# Table of mean nearest-neighbour distance, density and formation energy for crystals that contain antimony

This table covers 11 crystals that contain antimony. Its columns hold the mean nearest-neighbour distance, density and formation energy, which we obtain from LDA calculations in SIESTA.

| crystal | mean nearest-neighbour distance (Å) | density (g/cm³) | formation energy (eV/atom) |
|---|---|---|---|
| Mg2SbBr (R3m) | 2.72 | 3.3 | -0.671 |
| AlGaSbAs (R3m) | 2.51 | 4.8 | -0.218 |
| Nb2SbO7F (Amm2) | 1.95 | 5.5 | -2.620 |
| Ga2SbAs (R3m) | 2.49 | 5.5 | -0.196 |
| SbAsTe2S (C2/m) | 2.70 | 6.1 | -0.143 |
| Ge2BiSb3Se8 (C222) | 2.78 | 6.2 | -0.163 |
| CdSb4 (P2_1/c) | 2.85 | 6.5 | 0.112 |
| Sb2Te3 (R-3m) | 3.04 | 6.6 | -0.126 |
| Ni2SbTe2 (P6_3/mmc) | 2.56 | 8.2 | -0.184 |
| InTlSb2 (P4/mmm) | 3.13 | 8.5 | 0.071 |
| TaSbI (P3m1) | 2.78 | 9.5 | -0.169 |

We find the highest formation energy for CdSb4, at 0.112 eV/atom, and the lowest formation energy for Nb2SbO7F, at -2.620 eV/atom. Crystals with a larger mean nearest-neighbour distance mostly have a higher formation energy as well.

The tendency fails for Mg2SbBr against Ga2SbAs: the mean nearest-neighbour distance of Mg2SbBr is larger (2.72 Å versus 2.49 Å), and still its formation energy is lower (-0.671 eV/atom versus -0.196 eV/atom). Another exception appears when we compare TaSbI with SbAsTe2S. Although TaSbI shows the larger mean nearest-neighbour distance (2.78 Å against 2.70 Å for SbAsTe2S), its formation energy is lower, with -0.169 eV/atom against -0.143 eV/atom.